## The minimum direct gaps of crystals that contain lithium

VASP was used with G0W0@PBE to calculate the minimum direct gaps of 11 crystals that contain lithium. The table gives the results. All structures had first been relaxed with PBEsol. The mean atomic mass is not a calculated result. It follows from the formula.

| crystal | structure | minimum direct gap (eV) | mean atomic mass (u) |
|---|---|---|---|
| LiBO2 | I-42d | 9.98 | 12.4 |
| LiAlO2 | R-3m | 9.35 | 16.5 |
| Li3Cl2F | I4/mmm | 9.28 | 18.5 |
| LiBr | zinc blende | 7.55 | 43.4 |
| CaLi2GeO4 | I-42m | 6.71 | 23.8 |
| Li2ScInO4 | I-4m2 | 4.95 | 29.7 |
| LiMgP | half-Heusler | 3.47 | 20.7 |
| Li2VSbO6 | R-3 | 3.22 | 28.3 |
| Li3Sb | P6_3/mmc | 2.62 | 35.6 |
| LiAlSe2 | R3m | 2.32 | 48.0 |
| SrLiIn3P4 | P-43m | 0.85 | 62.5 |

Where the minimum direct gap is larger, the mean atomic mass is mostly lower. LiBr and LiMgP break the tendency. With 7.55 eV, the minimum direct gap of LiBr is larger than the 3.47 eV of LiMgP. Its mean atomic mass, 43.4 u, is higher than the 20.7 u of LiMgP. The minimum direct gap ranges from 0.85 eV for SrLiIn3P4 to 9.98 eV for LiBO2.